Calculations with MACE-MPA-0 in MACE 0.3.16 gave the volume per atom and shear modulus shown below for 10 crystals that contain indium.

| crystal | volume per atom (Å³) | shear modulus (GPa) |
|---|---|---|
| In4SiPb (R3m) | 28.292 | 4.8 |
| SrInGe (Pnma) | 27.819 | 11.4 |
| Al2In2SbAs2P (Pm) | 26.767 | 26.2 |
| AlGa3InSbAs4 (Cm) | 26.014 | 26.8 |
| AlGaIn2AsP3 (Cm) | 24.260 | 34.2 |
| Al5InAs2P4 (Cm) | 22.388 | 38.6 |
| Ga5InAs2N4 (Cm) | 15.827 | 33.7 |
| InCo2 (C2/m) | 14.250 | 36.5 |
| Li7InO4 (Pmmm) | 11.559 | 27.6 |
| Al3InO6 (Pm) | 11.162 | 35.1 |

Of all entries, In4SiPb has the largest volume per atom (28.292 Å³). The smallest belongs to Al3InO6 (11.162 Å³). Sorting by volume per atom shows a tendency: a larger volume per atom is usually paired with a lower shear modulus. Compare Al5InAs2P4 and Li7InO4. The volume per atom is 22.388 Å³ for Al5InAs2P4 and 11.559 Å³ for Li7InO4, and the shear modulus is 38.6 GPa for Al5InAs2P4 and 27.6 GPa for Li7InO4. The crystal with the larger volume per atom thus has the higher shear modulus, against the tendency.